## Results for crystals of space group Pm: volume per atom and density

The table lists the volume per atom and density of 14 crystals of space group Pm, calculated with MACE-MPA-0 in MACE. Mean atomic masses come directly from the formulas, not from the calculations. A calculated structure is not proof that a crystal can be made. Several of the crystals here are known only from calculations.

```
crystal      volume per atom (Å³)  density (g/cm³)  mean atomic mass (u)
FeNi3B4                       7.9             7.23                 34.40
Ti5Ni2PdSi8                  14.2             5.04                 42.99
Al2Ga2SbN3                   14.9             4.96                 44.65
Zn3CdO4                      13.4             5.75                 46.57
Ti3WSi4                      14.4             6.33                 54.97
GaSbPN                       18.9             5.19                 59.12
Ni6PtIrSi8                   12.8             7.79                 60.26
W3MoSi6Ge2                   13.9             9.55                 80.10
ZrHf2Pb3O9                   14.8             9.06                 80.92
Ge6Sn2TeSe7                  25.5             5.51                 84.60
CoPd5SiGe2                   14.8             9.52                 84.93
Mg2ZnCdTe4                   34.0             4.50                 92.10
Pt3IrSi4                     15.0            12.29                111.22
BaSr2Ca3Hg4                  34.8             5.89                123.52
```

Crystals with a higher mean atomic mass mostly have a larger volume per atom as well. An exception appears with W3MoSi6Ge2, whose mean atomic mass of 80.10 u exceeds that of Al2Ga2SbN3 (44.65 u). Its volume per atom, 13.9 Å³, is nevertheless smaller than that of Al2Ga2SbN3, 14.9 Å³. Across the table the volume per atom ranges from 7.9 Å³ for FeNi3B4 to 34.8 Å³ for BaSr2Ca3Hg4.